## Calculated values: electron affinity, ionisation energy and band gap of films with (110) faces

Listed here are 11 films with (110) faces together with their electron affinity, ionisation energy and band gap. All values were obtained from PBE calculations carried out in GPAW. Structural relaxation preceded the calculations and was carried out with PBEsol.

| crystal | crystal structure | film | electron affinity (eV) | ionisation energy (eV) | band gap (eV) |
|---|---|---|---|---|---|
| SrCaS2(110) | – | 8 Å, Ca at the surface | 2.299 | 4.635 | 2.337 |
| MgO(110) | rock salt | 8.9 Å | 2.541 | 4.642 | 2.101 |
| PbTe(110) | rock salt | 13.6 Å | 3.959 | 4.681 | 0.722 |
| AlSb(110) | zinc blende | 10.9 Å | 4.340 | 4.838 | 0.498 |
| CsI(110) | CsCl type | 19.1 Å | 1.380 | 4.929 | 3.549 |
| BeSnP2(110) | I-42d | 7.6 Å | 4.444 | 5.146 | 0.702 |
| ZrNF(110) | half-Heusler | 3.6 Å | 2.077 | 5.602 | 3.525 |
| AlP(110) | zinc blende | 9.7 Å | 4.607 | 5.612 | 1.004 |
| NaCl(110) | rock salt | 9.9 Å | 1.881 | 6.198 | 4.318 |
| ZrTiO4(110) | Pmc2_1 | 10.7 Å | 4.249 | 7.311 | 3.062 |
| MgF2(110) | rutile | 6.5 Å | 2.999 | 9.110 | 6.111 |

Of the crystals listed, AlP(110) has the largest electron affinity, at 4.607 eV, and CsI(110) has the smallest, at 1.380 eV. In most cases, a crystal with a larger electron affinity than another has the smaller band gap of the two.

Against this tendency, the band gap of MgF2(110) is larger than that of ZrNF(110), 6.111 eV as opposed to 3.525 eV, even though MgF2(110) has the larger electron affinity of the two (2.999 eV as opposed to 2.077 eV). In the case of AlP(110) and AlSb(110), too, the expected relation does not hold. The electron affinity of AlP(110) is larger (4.607 eV versus 4.340 eV for AlSb(110)), but the band gap of AlP(110) is larger (1.004 eV versus 0.498 eV).